Calculated elastic constant C13, mean nearest-neighbour distance and elastic constant C11 of crystals that contain indium

The following 14 crystals that contain indium are shown with elastic constant C13, mean nearest-neighbour distance and elastic constant C11. The calculations used PET-OMAD-S and were run in UPET. Unlike the other values, the mean atomic mass follows directly from the formula.

<table>
<tr><th>crystal</th><th>C13 (GPa)</th><th>mean nearest-neighbour distance (Å)</th><th>C11 (GPa)</th><th>mean atomic mass (u)</th></tr>
<tr><td>CsInS2 (I-42d)</td><td>17.02</td><td>2.7074</td><td>61</td><td>77.96</td></tr>
<tr><td>ScInS2 (P6_3/mmc)</td><td>32.16</td><td>2.6936</td><td>91</td><td>55.97</td></tr>
<tr><td>In5Sb4As (R3m)</td><td>25.86</td><td>2.7636</td><td>75</td><td>113.61</td></tr>
<tr><td>In3AgAu2 (R3m)</td><td>64.38</td><td>2.7551</td><td>89</td><td>141.04</td></tr>
<tr><td>GaInSbN (P3m1)</td><td>38.42</td><td>2.1855</td><td>98</td><td>80.08</td></tr>
<tr><td>Y2ScInN4 (R3m)</td><td>94.63</td><td>2.3352</td><td>327</td><td>49.20</td></tr>
<tr><td>GaInSbP3 (P3m1)</td><td>31.87</td><td>2.4874</td><td>88</td><td>66.54</td></tr>
<tr><td>InBPN (R3m)</td><td>69.52</td><td>1.8080</td><td>232</td><td>42.65</td></tr>
<tr><td>Li2InPb (P4/mmm)</td><td>24.31</td><td>2.9724</td><td>59</td><td>83.97</td></tr>
<tr><td>In2SbAs (P3m1)</td><td>26.83</td><td>2.6891</td><td>71</td><td>106.58</td></tr>
<tr><td>In3SbAs2 (P3m1)</td><td>28.26</td><td>2.6662</td><td>81</td><td>102.68</td></tr>
<tr><td>Ga2InAs2N (P3m1)</td><td>46.56</td><td>2.2577</td><td>89</td><td>69.69</td></tr>
<tr><td>InAuTe2 (R3m)</td><td>27.42</td><td>2.7497</td><td>75</td><td>141.75</td></tr>
<tr><td>Ga2InBiAs2 (P3m1)</td><td>29.42</td><td>2.5186</td><td>85</td><td>102.18</td></tr>
</table>

The elastic constant C11 ranges from 59 GPa for Li2InPb to 327 GPa for Y2ScInN4. The elastic constant C11 and the elastic constant C13 tend to go together. A higher elastic constant C11 usually comes with a higher elastic constant C13. Compare GaInSbN and In3AgAu2. The elastic constant C11 is higher for GaInSbN (98 GPa) than for In3AgAu2 (89 GPa). The elastic constant C13 is lower for GaInSbN (38.42 GPa) than for In3AgAu2 (64.38 GPa). The elastic constant C11 of In3AgAu2 (89 GPa) is close to that of GaInSbP3 (88 GPa). The elastic constant C13, though, is 64.38 GPa for In3AgAu2 and 31.87 GPa for GaInSbP3.